**Films that contain manganese: net spin moment per atom and density of states near the Fermi level**

This page collects calculated values of net spin moment per atom and density of states near the Fermi level for 9 films that contain manganese. All calculations were carried out in the unnamed code with r2SCAN. The crystal structures used here had previously been relaxed with PBEsol.

| crystal | crystal structure | film | net moment per atom (μB) | DOS within 0.2 eV of the Fermi level (states/eV per atom) |
|---|---|---|---|---|
| MnFeNiPt(110) | P4mm | 11.4 Å | 2.046 | 0.6 |
| Mn3Sn(0001) | P6_3/mmc | 6.4 Å | 2.447 | 0.9 |
| MnNi2Sn(110) | Heusler | 6.3 Å | 1.193 | 0.5 |
| Mn3Fe3Sn2(0001) | – | 8 Å, Fe at the surface | 1.991 | 1.0 |
| Mn2CrFeAs4(010) | – | 12 Å, Fe at the surface | 1.192 | 0.6 |
| MnGaCo2(110) | Heusler | 8.0 Å | 1.350 | 0.8 |
| Mn2PtIr(001) | C2/m | 4.3 Å | 2.123 | 0.8 |
| MnAl2Co(110) | P4/mmm | 5.9 Å | 1.018 | 0.5 |
| MgMnMo2N4(11-20) | P-3m1 | 4.3 Å | 0.487 | 0.4 |

- Of all entries, Mn3Sn(0001) shows the largest net spin moment per atom (2.447 μB). At the other end stands MgMnMo2N4(11-20), with 0.487 μB.
- A higher density of states near the Fermi level usually goes with a larger net spin moment per atom in this table.
- The trend does not hold for Mn3Fe3Sn2(0001) and Mn2PtIr(001). Although the density of states near the Fermi level of Mn3Fe3Sn2(0001) is higher (1.0 states/eV per atom compared with 0.8 states/eV per atom), its net spin moment per atom of 1.991 μB is smaller than the 2.123 μB of Mn2PtIr(001).